**Crystals of three elements: Fermi velocity and degree of spin polarisation near the Fermi level**

Using r2SCAN in VASP, I worked out the Fermi velocity and degree of spin polarisation near the Fermi level for 12 crystals of three elements, and these calculated values make up the table below. The geometries come from an earlier relaxation with PBE.

| crystal | mean Fermi velocity (×10⁵ m/s) | degree of spin polarisation (%) |
|---|---|---|
| Sr2NdIn (Heusler) | 0.457 | 99 |
| Co2NCl (P3m1) | 1.957 | 42 |
| MnAuIr2 (Pmm2) | 3.072 | 3 |
| FeNiN (P4/mmm) | 3.091 | 22 |
| CoNi2Cu (P-6m2) | 3.473 | 70 |
| VMnBi2 (P-3m1) | 3.785 | 72 |
| FeCo2Ni (P4mm) | 3.805 | 61 |
| LiNiO2 (P4/mmm) | 3.857 | 12 |
| CoPdPt (P3m1) | 4.071 | 66 |
| FeRu2Si (Heusler) | 4.100 | 73 |
| TiAlCo2 (P4/mmm) | 4.402 | 95 |
| MnPtSb (half-Heusler) | 8.083 | 42 |

- The Fermi velocity and the degree of spin polarisation near the Fermi level do not appear to be related in any obvious way here.
- Of the crystals in the table, MnPtSb has the highest Fermi velocity (8.083 ×10⁵ m/s) and Sr2NdIn has the lowest Fermi velocity (0.457 ×10⁵ m/s).
- FeCo2Ni (Fermi velocity 3.805 ×10⁵ m/s) and LiNiO2 (Fermi velocity 3.857 ×10⁵ m/s) are nearly identical in Fermi velocity but not in degree of spin polarisation near the Fermi level, which is 61 % and 12 % respectively.
- If the table is split into the 3 crystals that contain manganese and the remainder, the mean Fermi velocity is 4.980 ×10⁵ m/s for the first group and 3.246 ×10⁵ m/s for the second.